# Comparing films that contain tellurium by ionisation energy, minimum direct gap and electron affinity

The table below lists the ionisation energy, minimum direct gap and electron affinity of 7 films that contain tellurium, all calculated with HSE06 in VASP.

```
crystal          crystal structure    film  ionisation energy (eV)  minimum direct gap (eV)  electron affinity (eV)
TeO2(100)                 P4_12_12   9.7 Å                     6.4                     4.05                   2.398
SrGeTeO6(11-20)               P312   5.1 Å                     7.1                     3.90                   3.202
ZnBeTe2(110)                 I-42d   8.3 Å                     5.8                     3.05                   2.982
Ge2TeSe(11-20)                 R3m   4.1 Å                     5.3                     1.59                   3.865
SnPb4TeSe4(010)                R3m   8.7 Å                     4.8                     1.46                   3.376
Sn2Te5(100)                   C2/m  17.5 Å                     5.0                     1.26                   3.703
ZnTe(11-20)                 P6_422  11.4 Å                     5.3                     1.19                   4.092
```

The largest electron affinity belongs to ZnTe(11-20), at 4.092 eV. At the other end sits TeO2(100), whose electron affinity of 2.398 eV is the smallest in the table. Next, compare minimum direct gap and electron affinity. In this table, a larger minimum direct gap usually goes along with a smaller electron affinity. Exceptions do occur, such as SrGeTeO6(11-20) compared with ZnBeTe2(110). With 3.90 eV against 3.05 eV, SrGeTeO6(11-20) has the larger minimum direct gap, but its electron affinity (3.202 eV) is larger than that of ZnBeTe2(110) (2.982 eV).